**Crystals that contain oxygen: band gaps**

Using FLEUR MaX-R8.1 at the PW91 level, we obtained the band gaps of 11 crystals that contain oxygen, as listed below. Prior to these calculations, all structures were relaxed with PBE. Unlike the other columns, the mean atomic mass is obtained from the formula rather than from the calculations.

<table>
<tr><th>crystal</th><th>structure</th><th>band gap (eV)</th><th>mean atomic mass (u)</th></tr>
<tr><td>HfPbO3</td><td>cubic perovskite</td><td>2.389</td><td>86.7</td></tr>
<tr><td>Sr2HfPbO6</td><td>Fm-3m</td><td>2.367</td><td>65.7</td></tr>
<tr><td>BaVO3</td><td>cubic perovskite</td><td>0.000</td><td>47.3</td></tr>
<tr><td>Ba2HfPbO6</td><td>P4/mmm</td><td>0.240</td><td>75.6</td></tr>
<tr><td>SrCaZrTiO6</td><td>F-43m</td><td>2.445</td><td>36.3</td></tr>
<tr><td>Ca2ZrPbO6</td><td>P4/mmm</td><td>1.844</td><td>47.5</td></tr>
<tr><td>HfWO4</td><td>P4/mmm</td><td>0.000</td><td>71.1</td></tr>
<tr><td>MgZn2Hg2O5</td><td>C2/m</td><td>0.000</td><td>63.6</td></tr>
<tr><td>Ba2CaWO6</td><td>I4/m</td><td>2.909</td><td>59.5</td></tr>
<tr><td>SrCaPt6O8</td><td>Pm-3</td><td>0.000</td><td>89.1</td></tr>
<tr><td>LaTiO3</td><td>cubic perovskite</td><td>0.000</td><td>47.0</td></tr>
</table>

For these crystals, knowing the mean atomic mass gives little indication of the band gap. Separating the 4 crystals that contain calcium from the rest gives mean band gaps of 1.799 eV and 0.714 eV, respectively. Calculations with PW91 usually underestimate band gaps relative to measurement.